Minimum direct gap, bulk modulus and shear modulus for a set of crystals that contain tantalum

For 12 crystals that contain tantalum we calculated the minimum direct gap, bulk modulus and shear modulus with PBEsol, running Quantum ESPRESSO, and the results are summarised below.

| crystal | structure | minimum direct gap (eV) | bulk modulus (GPa) | shear modulus (GPa) |
|---|---|---|---|---|
| YScTa2O8 | P2 | 4.22 | 132.94 | 49.12 |
| TaRuAs | half-Heusler | 1.00 | 208.16 | 71.17 |
| NaTaO2 | P6_3/mmc | 1.35 | 166.65 | 113.95 |
| Li2TaNbO6 | Amm2 | 3.46 | 73.73 | 15.35 |
| KNaTaNbO6 | Pmmm | 1.88 | 198.76 | 115.75 |
| ScTaO4 | Pnc2 | 3.61 | 181.71 | 74.52 |
| LiTaO3 | P6_322 | 3.39 | 191.64 | 118.83 |
| Ba2TaAlO6 | Fm-3m | 3.65 | 175.58 | 106.64 |
| Rb2TaNbO6 | P4/mmm | 1.92 | 194.54 | 128.26 |
| KTaO3 | cubic perovskite | 2.76 | 203.61 | 129.96 |
| TaIrSi | half-Heusler | 1.36 | 228.89 | 89.06 |
| YTaO4 | I4_1/amd | 4.39 | 137.90 | 42.77 |

- Of these crystals, YTaO4 has the largest minimum direct gap, at 4.39 eV, whilst TaRuAs has the smallest minimum direct gap, at 1.00 eV.
- In most cases a crystal with a higher bulk modulus has a smaller minimum direct gap.
- Compare KTaO3 and NaTaO2: 203.61 GPa against 166.65 GPa for the bulk modulus, but 2.76 eV against 1.35 eV for the minimum direct gap, so the minimum direct gap of KTaO3 is larger despite its higher bulk modulus.
- The tendency also fails for Ba2TaAlO6 and Li2TaNbO6, where Ba2TaAlO6 has the higher bulk modulus, at 175.58 GPa against 73.73 GPa, while its minimum direct gap of 3.65 eV is larger than the 3.46 eV of Li2TaNbO6.
- LiTaO3 and Rb2TaNbO6 have nearly the same bulk modulus (191.64 GPa and 194.54 GPa) but clearly different minimum direct gaps (3.39 eV and 1.92 eV).